Table of formation energy and density for crystals of space group Pmn2_1

This page collects the formation energy and density of 9 crystals of space group Pmn2_1, as calculated with r2SCAN+D4 in the unnamed code.

| crystal | formation energy (eV/atom) | density (g/cm³) |
|---|---|---|
| CuAgAs2Se2 | −0.11 | 5.752 |
| Al2PN | −0.91 | 2.829 |
| Ga2PN | −0.38 | 5.037 |
| GaAlSb2 | −0.22 | 4.901 |
| B2PN | −0.39 | 3.221 |
| CuAgAs2S2 | −0.20 | 5.105 |
| CuAgAs2Te2 | −0.01 | 6.040 |
| In2PN | −0.12 | 5.737 |
| GaAlP2 | −0.63 | 3.259 |

The density ranges from 2.829 g/cm³ for Al2PN up to 6.040 g/cm³ for CuAgAs2Te2. Broadly speaking, crystals whose density is higher mostly have a higher formation energy too.

One exception is Ga2PN against GaAlSb2: Ga2PN has the higher density (5.037 g/cm³ against 4.901 g/cm³), yet its formation energy is lower, at −0.38 eV/atom compared with −0.22 eV/atom. The series CuAgAs2S2 5.105 g/cm³, CuAgAs2Se2 5.752 g/cm³, CuAgAs2Te2 6.040 g/cm³ changes a single element down a group, and the density rises with each step. Averaged over the 3 entries that contain aluminium, the density comes to 3.663 g/cm³, against 5.149 g/cm³ for the remaining crystals.